## Calculated Young's modulus, bulk modulus and density across crystals that contain indium

For 10 crystals that contain indium, the table gives the Young's modulus, bulk modulus and density that VASP yields at the PBE level.

| crystal | Young's modulus (GPa) | bulk modulus (GPa) | density (g/cm³) |
|---|---|---|---|
| In5SbAsP3 (R3m) | 42 | 50.68 | 4.95 |
| GaIn2P3 (P3m1) | 89 | 63.28 | 4.42 |
| Al3InAs4 (P-43m) | 89 | 62.35 | 4.13 |
| AlGaIn2S6 (P-6m2) | 77 | 74.25 | 4.02 |
| Sc5InN6 (Cmmm) | 332 | 191.50 | 4.97 |
| Al2GaInSb2As2 (Fmm2) | 75 | 51.65 | 4.66 |
| LiIn2Pd (Heusler) | 69 | 67.28 | 7.78 |
| Al2GaIn2As5 (R3m) | 80 | 56.36 | 4.66 |
| In4PN3 (P-43m) | 110 | 98.25 | 6.01 |
| InSe (Pnnm) | 33 | 17.51 | 5.59 |

Where the bulk modulus is higher, the Young's modulus is usually higher too. LiIn2Pd and Al2GaIn2As5 run against this tendency: LiIn2Pd has the higher bulk modulus of the two (67.28 GPa against 56.36 GPa), yet its Young's modulus, 69 GPa, is lower than that of Al2GaIn2As5, 80 GPa. The tendency also fails for AlGaIn2S6 and Al3InAs4. Here AlGaIn2S6 reaches 74.25 GPa in bulk modulus against 62.35 GPa for Al3InAs4, so its bulk modulus is higher, yet its Young's modulus is lower, with 77 GPa against 89 GPa. Of all entries, Sc5InN6 has the highest Young's modulus, at 332 GPa, and InSe has the lowest, at 33 GPa.